Here we compare 9 crystals of space group P3m1. For each, the table gives the density, minimum optical phonon frequency, formation energy and volume per atom. These were calculated with rev-vdW-DF2, using CP2K.

\begin{tabular}{lrrrr}
\hline
crystal & density (g/cm³) & min. optical phonon at Γ (cm⁻¹) & formation energy (eV/atom) & volume per atom (Å³) \\
\hline
ZnCd3Te4 & 5.497 & 27 & -0.488 & 34.476 \\
MoSnTe4 & 6.697 & 17 & 0.055 & 29.966 \\
ZnCd3Se4 & 5.305 & -73 & -0.598 & 28.112 \\
ZnCdSe2 & 5.256 & -32 & -0.604 & 26.519 \\
WMoTe3S & 7.998 & 23 & -0.299 & 24.038 \\
Mo4Te5SeS2 & 6.802 & 13 & -0.409 & 23.700 \\
SiGe3 & 4.428 & 47 & 0.047 & 23.062 \\
TiSeS & 4.309 & 126 & -1.347 & 20.412 \\
GePbC2 & 8.122 & 52 & 1.292 & 15.531 \\
\hline
\end{tabular}

The formation energy and the density tend to go together. A higher formation energy mostly comes with a higher density. Compare SiGe3 with ZnCd3Te4. The formation energy of SiGe3 is higher, 0.047 eV/atom against -0.488 eV/atom. But the density of SiGe3 is lower, 4.428 g/cm³ against 5.497 g/cm³. The table lists negative phonon frequencies. By convention, a negative value here marks an imaginary frequency. The structure in this form is therefore not stable.